Results for point defects in crystals that contain aluminium: maximum gap near the Fermi level, maximum shift of a host atom, outward shift of the neighbours and maximum atomic spin moment

Here are the maximum gap near the Fermi level, maximum shift of a host atom, outward shift of the neighbours and maximum atomic spin moment of 8 point defects in crystals that contain aluminium. None of these values is taken from experiment: each comes from my own PBEsol calculation in VASP 6.6.1.

```
crystal     crystal structure                                                     defect  max. gap near the Fermi level (eV)  max. shift of a host atom (Å)  mean outward shift of neighbours (Å)  max. spin moment of an atom (μB)
LaAlO3                   Cmcm                 Al vacancy (site 1 of 2), cell of 29 atoms                                 3.8                            0.2                                 0.059                              0.62
AlBN2                   P-4m2                                B vacancy, cell of 63 atoms                                 2.8                            0.4                                 0.413                              0.35
AlGa2InO6                  R3                               Al vacancy, cell of 39 atoms                                 2.5                            0.2                                 0.191                              0.28
AlInO3                    R3c                               In vacancy, cell of 39 atoms                                 2.3                            0.2                                 0.142                              0.38
ScAl6GaN8                C2/m  N vacancy (next to 4 Al, 1 Ga and 1 Sc), cell of 47 atoms                                 1.8                            0.2                                -0.007                              0.32
AlGaCu2O4               P-3m1                               Ga vacancy, cell of 31 atoms                                 1.5                            0.1                                 0.110                              0.23
ScAl2In3N6               P3m1                  N vacancy (site 6 of 6), cell of 35 atoms                                 1.4                            0.2                                -0.094                              0.08
Al2AsP                    R3m                               As vacancy, cell of 27 atoms                                 1.3                            0.4                                -0.284                              0.11
```

Crystals with a larger maximum atomic spin moment mostly have a larger maximum gap near the Fermi level as well. The tendency does not hold for the In vacancy in AlInO3 and the B vacancy in AlBN2: although the maximum atomic spin moment of the In vacancy in AlInO3 (0.38 μB) is larger than that of the B vacancy in AlBN2 (0.35 μB), the maximum gap near the Fermi level of the In vacancy in AlInO3 (2.3 eV) is smaller than that of the B vacancy in AlBN2 (2.8 eV).